The table below lists the defect formation energy and maximum gap near the Fermi level of 19 point defects in crystals that contain aluminium, all calculated with PBEsol in Quantum ESPRESSO.

```
crystal	crystal structure	defect	defect formation energy (eV)	max. gap near the Fermi level (eV)
InAlSb2	P3m1	In-on-Sb antisite (next to 3 Al and 1 In), cell of 36 atoms	1.708	0.231
AlSb	zinc blende	Sb-on-Al antisite, cell of 32 atoms	1.953	0.304
GaAlP2	P-4m2	Ga interstitial, cell of 33 atoms	3.331	0.369
AlGa2As3	Imm2	As-on-Al antisite, cell of 30 atoms	2.128	0.425
Al5As2P3	R3m	P vacancy (site 3 of 3), cell of 29 atoms	4.045	0.491
Al5GaSb4P2	Cm	Ga interstitial, cell of 37 atoms	1.228	0.511
AlGaIn2P4	Pmm2	Ga interstitial, cell of 33 atoms	2.921	0.776
Al2Ga3InN6	P3m1	In-on-Ga antisite (site 1 of 3), cell of 36 atoms	1.437	0.914
AlInAsP	Pmm2	P-on-As antisite, cell of 32 atoms	-0.162	1.028
Al2GaInP4	Pm	In interstitial, cell of 33 atoms	2.944	1.093
Sc2AlInN4	R-3m	Sc-on-In antisite, cell of 32 atoms	-4.657	1.126
AlGa3In4N8	P-4	N vacancy (next to 1 Al, 2 Ga and 1 In), cell of 31 atoms	3.053	1.164
Al3In5N8	Cm	N vacancy (site 6 of 8), cell of 31 atoms	3.081	1.243
Al2GaAs3	Cc	Al-on-Ga antisite, cell of 36 atoms	-0.265	1.351
GaAl3N4	Pm-3m	N vacancy (next to 6 Al), cell of 31 atoms	5.787	1.792
AlGa2N3	Imm2	Ga-on-Al antisite, cell of 30 atoms	1.756	2.319
NaLiAl2Se4	C222_1	Na vacancy, cell of 31 atoms	2.999	2.458
Al2Ga2SiO8	C2/m	O vacancy (next to 1 Al and 3 Ga), cell of 38 atoms	5.829	2.907
AlGaO3	Cm	O interstitial, cell of 31 atoms	1.995	3.209
```

There is no obvious connection between the maximum gap near the Fermi level and the defect formation energy across these crystals. The maximum gap near the Fermi level spans from 0.231 eV for the In-on-Sb antisite in InAlSb2 up to 3.209 eV for the O interstitial in AlGaO3. Splitting the table, the 3 crystals that contain antimony come to a mean maximum gap near the Fermi level of 0.349 eV, and the others to 1.417 eV.